**Crystals of space group Pm compared by minimum direct gap, volume per atom and effective electron mass**

For 7 crystals of space group Pm, the minimum direct gap, volume per atom and effective electron mass below were calculated with PBEsol in VASP 6.6.1.

| crystal | minimum direct gap (eV) | volume per atom (Å³) | electron mass (mₑ) |
|---|---|---|---|
| Zn2Pb2Te3S | 0.34 | 29.1 | 0.1 |
| YGaIn2N4 | 0.74 | 14.9 | 0.1 |
| Mg3Zn5S8 | 2.48 | 20.5 | 0.2 |
| Si3Sn3N8 | 1.43 | 13.2 | 0.3 |
| Lu3AlO6 | 2.02 | 12.8 | 0.3 |
| Al3BAs2P2 | 0.48 | 19.1 | 0.4 |
| TiSi2SnO8 | 1.59 | 9.5 | 1.1 |

The volume per atom ranges from 9.5 Å³ for TiSi2SnO8 to 29.1 Å³ for Zn2Pb2Te3S. Crystals with a larger volume per atom mostly have a smaller effective electron mass. The tendency does not hold for Mg3Zn5S8 against YGaIn2N4. With a volume per atom of 20.5 Å³ against 14.9 Å³, Mg3Zn5S8 still has an effective electron mass of 0.2 mₑ, which is larger than the 0.1 mₑ of YGaIn2N4.